**Computed density of states near the Fermi level and mean nearest-neighbour distance for films that contain titanium**

The table we put together listed the density of states near the Fermi level and mean nearest-neighbour distance of 14 films that contain titanium, all calculated with LDA in Quantum ESPRESSO 7.5.

| crystal | crystal structure | film | DOS within 0.2 eV of the Fermi level (states/eV per atom) | mean nearest-neighbour distance (Å) |
|---|---|---|---|---|
| TiAl2(010) | Cmmm | 12.0 Å | 0.458 | 2.678 |
| Hf2Ti7(010) | Amm2 | 13.6 Å | 1.387 | 2.657 |
| Hf2Ti3Si5(010) | – | 10 Å, Hf at the surface | 0.587 | 2.606 |
| TiMo(010) | Cmmm | 4.6 Å | 1.113 | 2.600 |
| TiSi2(001) | Fddd | 10.6 Å | 0.569 | 2.495 |
| ZrTiSi4(010) | Pmmn | 3.6 Å | 0.449 | 2.447 |
| TiNiCu(110) | I4mm | 4.3 Å | 0.881 | 2.330 |
| HfTi5N6(100) | C2/m | 13.5 Å | 0.398 | 2.049 |
| HfTiN2(010) | C2/m | 7.7 Å | 0.553 | 2.047 |
| ZrTi4N5(110) | I4/mmm | 6.4 Å | 0.390 | 2.037 |
| ZrTiN2(10-10) | R-3m | 3.6 Å | 0.665 | 2.032 |
| Ti2N(001) | I4_1/amd | 10.9 Å | 0.606 | 2.021 |
| ZrTiN(100) | Pmn2_1 | 6.3 Å | 1.021 | 2.015 |
| TiMoN2(11-20) | P-6m2 | 4.3 Å | 0.868 | 1.954 |

For density of states near the Fermi level, the range ran from 0.390 states/eV per atom for ZrTi4N5(110) up to 1.387 states/eV per atom for Hf2Ti7(010). Here density of states near the Fermi level did not follow mean nearest-neighbour distance in either direction in any clear way. TiAl2(010) and Hf2Ti7(010) had nearly the same mean nearest-neighbour distance, 2.678 Å and 2.657 Å, but clearly different densities of states near the Fermi level, 0.458 states/eV per atom and 1.387 states/eV per atom.